## Maximum atomic spin moment and density of states near the Fermi level of point defects in crystals that contain iron: calculated values

We consider 8 point defects in crystals that contain iron. For each of them, maximum atomic spin moment and density of states near the Fermi level were calculated with r2SCAN, using the unnamed plane-wave code. The geometries used here come from an earlier relaxation with PBE.

```
crystal	crystal structure	defect	max. spin moment of an atom (μB)	DOS within 0.4 eV of the Fermi level (states/eV per atom)
FeCoNi	P3m1	Fe vacancy, cell of 26 atoms	2.9	0.938
MnFe2Ge	R-3m	Mn vacancy, cell of 31 atoms	3.3	0.853
Fe4CoNi3	Cmmm	Ni vacancy (next to 2 Co, 8 Fe and 2 Ni), cell of 31 atoms	3.0	0.756
Mn3Fe3Ge2	Amm2	16.7% Co	2.8	0.706
FeGe	P6/mmm	Ge interstitial, cell of 37 atoms	2.4	0.500
HfFe2	cubic Laves	Co-doped, cell of 24 atoms	2.4	0.498
Ti2FeCo	P4/mmm	25% Mn	1.3	0.471
FeSb3	Im-3	Bi-doped, cell of 32 atoms	1.3	0.455
```

Next we compare the maximum atomic spin moment with the density of states near the Fermi level. Crystals with a larger maximum atomic spin moment mostly have a higher density of states near the Fermi level as well. The Mn vacancy in MnFe2Ge and the Fe vacancy in FeCoNi run against this tendency. Although the Mn vacancy in MnFe2Ge has the larger maximum atomic spin moment (3.3 μB, compared with 2.9 μB for the Fe vacancy in FeCoNi), its density of states near the Fermi level of 0.853 states/eV per atom is lower than the 0.938 states/eV per atom of the Fe vacancy in FeCoNi. The density of states near the Fermi level ranges from 0.455 states/eV per atom for Bi-doped FeSb3 to 0.938 states/eV per atom for the Fe vacancy in FeCoNi. So the Fe vacancy in FeCoNi has the highest value, and Bi-doped FeSb3 has the lowest.